### Change in volume per atom, maximum gap near the Fermi level, distance to the site's neighbours and substitution energy for germanium-doped crystals

Listed here are 8 germanium-doped crystals with their change in volume per atom, maximum gap near the Fermi level, distance to the site's neighbours and substitution energy. All values were calculated with r2SCAN in the unnamed code.

\begin{tabular}{lrrrrrr}
\hline
crystal & crystal structure & defect & change in volume (\%) & max. gap near the Fermi level (eV) & mean distance to neighbours (Å) & substitution energy (eV) \\
\hline
ZrSiO4 & I4\_1/amd & Ge-doped, cell of 36 atoms & 1.297 & 5.204 & 1.7266 & 4.0 \\
SiC & P6\_3mc & Ge-doped, cell of 32 atoms & 0.909 & 2.565 & 1.9522 & 1.4 \\
YGaO3 & Pnma & Ge-doped, cell of 40 atoms & 1.291 & 3.990 & 2.0188 & 3.3 \\
Ti3PbO7 & P2\_1/m & Ge-doped, cell of 44 atoms & -0.997 & 1.810 & 2.3132 & 0.8 \\
CdSiP2 & I-42d & Ge-doped, cell of 32 atoms & 0.699 & 1.604 & 2.3283 & 0.5 \\
Ga4AsP3 & Amm2 & Ge-doped, cell of 32 atoms & 0.479 & 1.307 & 2.4186 & 1.9 \\
CdCu2SnSe4 & I-42m & Ge-doped, cell of 32 atoms & -1.492 & 0.334 & 2.4258 & 0.3 \\
ZnGa2SiAs4 & I-42m & Ge-doped, cell of 40 atoms & 0.888 & 0.997 & 2.5061 & 1.8 \\
\hline
\end{tabular}

Across the table, maximum gap near the Fermi level and distance to the site's neighbours tend to move in opposite directions: where the maximum gap near the Fermi level is larger, the distance to the site's neighbours is mostly smaller. Compared with Ge-doped SiC, Ge-doped YGaO3 has the larger maximum gap near the Fermi level (3.990 eV against 2.565 eV), but its distance to the site's neighbours, 2.0188 Å, is larger than the 1.9522 Å of Ge-doped SiC. Of all entries, Ge-doped ZnGa2SiAs4 has the largest distance to the site's neighbours (2.5061 Å) and Ge-doped ZrSiO4 the smallest (1.7266 Å).